**Computed Young's modulus, volume per atom and Poisson's ratio of crystals that contain aluminium**

Below are the Young's modulus, volume per atom and Poisson's ratio of 15 crystals that contain aluminium. Every value was computed with PET-OMat-S using UPET.

\begin{tabular}{lrrrr}
\hline
crystal & structure & Young's modulus (GPa) & volume per atom (Å³) & Poisson's ratio \\
\hline
TiAlCN & P4/mmm & 362.08 & 9.6 & 0.253 \\
Al3Fe2Ni & P-3m1 & 274.26 & 11.8 & 0.233 \\
TiAl6Mo & C2/m & 213.82 & 15.4 & 0.205 \\
TiAl & P4/mmm & 157.04 & 16.2 & 0.263 \\
Al2AuPt & P2\_1/c & 97.35 & 16.8 & 0.363 \\
Al4CuPd & P4/mmm & 117.29 & 17.0 & 0.302 \\
Al6AsP5 & Cm & 115.34 & 21.3 & 0.260 \\
Al3Ga3AsP5 & P1 & 116.56 & 21.3 & 0.243 \\
Al3As2P & Cm & 104.14 & 22.6 & 0.258 \\
Al3Ga2In3As6P2 & Pm & 86.76 & 25.0 & 0.261 \\
Al2InAs3 & Cmc2\_1 & 84.49 & 25.3 & 0.266 \\
Al6Sb3As2P & Pmm2 & 83.54 & 26.2 & 0.260 \\
Al3AgAsPTe2 & I2\_12\_12\_1 & 39.25 & 26.4 & 0.380 \\
Al6Ag2As3PTe4 & Fmm2 & 55.60 & 26.9 & 0.327 \\
Ba4Y2ScAlSe10 & Cm & 40.36 & 30.5 & 0.271 \\
\hline
\end{tabular}

- The Poisson's ratio ranges from 0.205 for TiAl6Mo up to 0.380 for Al3AgAsPTe2.
- On the whole, crystals with a higher Young's modulus have a lower Poisson's ratio, though the trend is not strict.
- Comparing Al4CuPd and Al6Sb3As2P shows an exception. The Young's modulus is higher for Al4CuPd (117.29 GPa) than for Al6Sb3As2P (83.54 GPa). The Poisson's ratio, however, is higher for Al4CuPd (0.302) than for Al6Sb3As2P (0.260).
- The mean Poisson's ratio is 0.240 for the 3 crystals that contain titanium and 0.285 for all the others.